Below are calculated minimum direct gaps for 10 crystals of space group P2_1/c. The calculations used HSE06 and ran in VASP. The structures themselves were not relaxed here. That was done before, with PBEsol. Unlike the other values, the mean atomic mass is fixed by the formula alone.

```
crystal	mean atomic mass (u)	minimum direct gap (eV)
LiBO2	12	7.45
SnSiO4	35	3.99
PbS2O5	44	5.15
PbSe2O5	56	4.28
LaCuS2	67	2.21
PbTe2O5	68	3.78
CuTe2I	111	1.64
RuSbTe	117	1.31
OsSbSe	130	2.06
PtI2	150	1.89
```

LiBO2 has the largest minimum direct gap in the table, at 7.45 eV. RuSbTe has the smallest, at 1.31 eV. As a rule, the mean atomic mass goes down as the minimum direct gap goes up. It is a tendency, not a law.

OsSbSe and CuTe2I go against the trend. The minimum direct gap is 2.06 eV for OsSbSe and 1.64 eV for CuTe2I. But the mean atomic mass is 130 u for OsSbSe and 111 u for CuTe2I, so it is higher for OsSbSe. The same happens with PtI2 and RuSbTe. Of the two, PtI2 has the larger minimum direct gap (1.89 eV against 1.31 eV). Its mean atomic mass, though, is higher: 150 u against 117 u. Look at PbS2O5 5.15 eV, PbSe2O5 4.28 eV, PbTe2O5 3.78 eV. Only one element changes, down a single group, and the minimum direct gap goes down every time. Group the crystals by whether they contain oxygen. The 5 that do have a mean minimum direct gap of 4.93 eV. The others have 1.82 eV.